A data brief on films with (010) faces: mean nearest-neighbour distance and surface energy

The mean nearest-neighbour distance and surface energy shown for the following 13 films with (010) faces were obtained by calculation, with PET-MAD-S 1.6 as the method and UPET 0.3.1 as the code.

| crystal | crystal structure | film | mean nearest-neighbour distance (Å) | surface energy (J/m²) |
|---|---|---|---|---|
| CuAgS(010) | Cmcm | 10.1 Å | 2.27 | 0.44 |
| Sn2TeS3(010) | Imm2 | 8.0 Å | 2.57 | 0.24 |
| In8CuAu(010) | C222 | 6.0 Å | 2.77 | 0.50 |
| ScAl2In3N6(010) | C2/m | 4.7 Å | 2.07 | 2.57 |
| GaAlAs2(010) | Cm | 4.0 Å | 2.40 | 0.62 |
| LiAg3Br4(010) | C2/m | 10.2 Å | 2.69 | 0.33 |
| GaAgSeS(010) | Cc | 8.2 Å | 2.37 | 0.40 |
| Y2Sc3N5(010) | Immm | 4.6 Å | 2.17 | 1.13 |
| ZrHfO4(010) | Pmmn | 3.6 Å | 1.99 | 1.10 |
| Ta3CN2(010) | Amm2 | 4.5 Å | 2.00 | 3.49 |
| BaGa2As2(010) | P2_1/c | 14.8 Å | 2.59 | 0.77 |
| Ta2Nb3N5(010) | Amm2 | 7.4 Å | 2.14 | 3.46 |
| Pb3TeSe2(010) | C2/m | 20.2 Å | 3.01 | 0.35 |

Of all entries, Sn2TeS3(010) shows the lowest surface energy, 0.24 J/m², while Ta3CN2(010) shows the highest, 3.49 J/m². On the whole, the mean nearest-neighbour distance and the surface energy move in opposite directions: a larger mean nearest-neighbour distance mostly goes with a lower surface energy. Compare In8CuAu(010) with Sn2TeS3(010): the mean nearest-neighbour distance is 2.77 Å for In8CuAu(010) and 2.57 Å for Sn2TeS3(010), so In8CuAu(010) has the larger mean nearest-neighbour distance. Its surface energy, however, is higher, 0.50 J/m² against 0.24 J/m². The 4 crystals that contain nitrogen have a mean surface energy of 2.66 J/m², while the others have a mean of 0.53 J/m². For Y2Sc3N5(010) and Ta2Nb3N5(010), the mean nearest-neighbour distance is almost the same (2.17 Å against 2.14 Å), whereas the surface energy differs clearly (1.13 J/m² against 3.46 J/m²).